Here 15 crystals of space group Cc are listed with band gap and formation energy. These values were calculated in Quantum ESPRESSO with PBE.

| crystal | band gap (eV) | formation energy (eV/atom) |
|---|---|---|
| GeTe4C | 0.3 | 0.490 |
| NbInBi | 0.0 | 0.041 |
| NbGaBi | 0.0 | −0.001 |
| GaIn2N3 | 0.2 | −0.061 |
| In5AsP3N | 0.0 | −0.103 |
| InHgAsS3 | 0.9 | −0.145 |
| MgMnZnN3 | 0.0 | −0.305 |
| Zn2CdSe3 | 0.8 | −0.669 |
| HfSi2N4 | 1.9 | −1.099 |
| ScAl3N4 | 3.6 | −1.391 |
| BaSeS | 1.1 | −1.411 |
| YScAlN3 | 2.3 | −1.514 |
| NbAsO5 | 2.0 | −1.753 |
| AlGaO3 | 3.1 | −2.332 |
| SiO2 | 5.6 | −2.799 |

For ScAl3N4 the formation energy is −1.391 eV/atom, close to the −1.411 eV/atom of BaSeS. The band gap of ScAl3N4, 3.6 eV, differs clearly from the 1.1 eV of BaSeS. The table shows a tendency. As the formation energy grows, the band gap mostly falls. One exception is GeTe4C. Its formation energy of 0.490 eV/atom exceeds the −0.103 eV/atom of In5AsP3N. Its band gap, 0.3 eV, is nevertheless larger than the 0.0 eV of In5AsP3N.